The table below lists the formation energy, net spin moment per atom and mean nearest-neighbour distance of 16 crystals that contain iron, calculated with PBEsol in VASP. The mean atomic mass follows from the formula of each crystal, so it is not a calculated result.

| crystal | structure | formation energy (eV/atom) | mean atomic mass (u) | net moment per atom (μB) | mean nearest-neighbour distance (Å) |
|---|---|---|---|---|---|
| TiV2Fe3 | P-3m1 | −0.2588 | 52.9 | 0.249 | 2.4462 |
| ZrAlFe4 | F-43m | −0.3412 | 56.9 | 0.961 | 2.5099 |
| AlFe3Ni3Sb | Amm2 | −0.1472 | 61.5 | 0.782 | 2.4684 |
| FeNi6Sb | P4/mmm | −0.1160 | 66.2 | 0.649 | 2.4767 |
| Cr2FeO4 | Imma | −1.7303 | 32.0 | 0.571 | 1.9530 |
| CaMnFeBi2 | I-4m2 | 0.0454 | 113.8 | 0.989 | 2.7990 |
| CrAl2FeGe2 | P-4m2 | −0.1948 | 51.2 | 0.473 | 2.5011 |
| FeCoNi6B4 | Amm2 | −0.3228 | 42.5 | 0.200 | 2.1009 |
| Fe6CoNiB8 | Pm | −0.4378 | 33.7 | 0.353 | 1.9490 |
| ZnFeO2 | C2/m | −1.0753 | 38.3 | 0.000 | 2.0936 |
| Cr3Fe3Sn2 | Amm2 | 0.1581 | 70.1 | 0.869 | 2.4330 |
| Fe5SiB2 | I4/mcm | −0.4221 | 41.1 | 0.971 | 2.0844 |
| FeCoPdIr | Pmmm | 0.0597 | 103.4 | 1.196 | 2.6010 |
| NaFeO2 | R-3m | −1.3876 | 27.7 | 1.178 | 2.1264 |
| Fe2Ni | Cmme | 0.0222 | 56.8 | 1.696 | 2.3975 |
| AlFe2Co4Si | P4/nmm | −0.3886 | 50.3 | 1.308 | 2.4045 |

On the whole, the mean nearest-neighbour distance rises with the mean atomic mass: where the mean atomic mass is higher, the mean nearest-neighbour distance is mostly larger too. One exception is Cr3Fe3Sn2, whose mean atomic mass of 70.1 u is higher than the 51.2 u of CrAl2FeGe2, whilst its mean nearest-neighbour distance, 2.4330 Å, is smaller than 2.5011 Å. The mean nearest-neighbour distance ranges from 1.9490 Å for Fe6CoNiB8 to 2.7990 Å for CaMnFeBi2.